## Crystals of space group P-3m1 that contain palladium and their calculated density, formation energy and mean nearest-neighbour distance

Calculated values of the density, formation energy and mean nearest-neighbour distance are reported here for 10 crystals of space group P-3m1 that contain palladium. All calculations used PBEsol as implemented in the unnamed code.

```
crystal      density (g/cm³)  formation energy (eV/atom)  mean nearest-neighbour distance (Å)
Th3HfPd12               12.9                      -0.922                                 2.85
Au5PdSn6                11.4                      -0.269                                 2.79
ThHf3Pd12               13.2                      -0.887                                 2.79
PdPt2Sn6                10.0                      -0.466                                 2.78
InAuPd2                 13.0                      -0.206                                 2.74
In3Pd2                   9.4                      -0.500                                 2.74
PdPtSn2                 11.2                      -0.584                                 2.73
Ni6Cu2PdSn3             10.0                      -0.199                                 2.52
Ni5Pd                    9.8                       0.090                                 2.45
Mn5Pd                    9.5                       0.041                                 2.40
```

- A higher formation energy is, for the most part, accompanied by a smaller mean nearest-neighbour distance.
- The tendency does not hold for Au5PdSn6 and PdPtSn2. Although Au5PdSn6 has a higher formation energy (-0.269 eV/atom, against -0.584 eV/atom for PdPtSn2), its mean nearest-neighbour distance of 2.79 Å is larger than the 2.73 Å of PdPtSn2.
- Among the crystals listed, Th3HfPd12 has the largest mean nearest-neighbour distance (2.85 Å) and Mn5Pd the smallest (2.40 Å).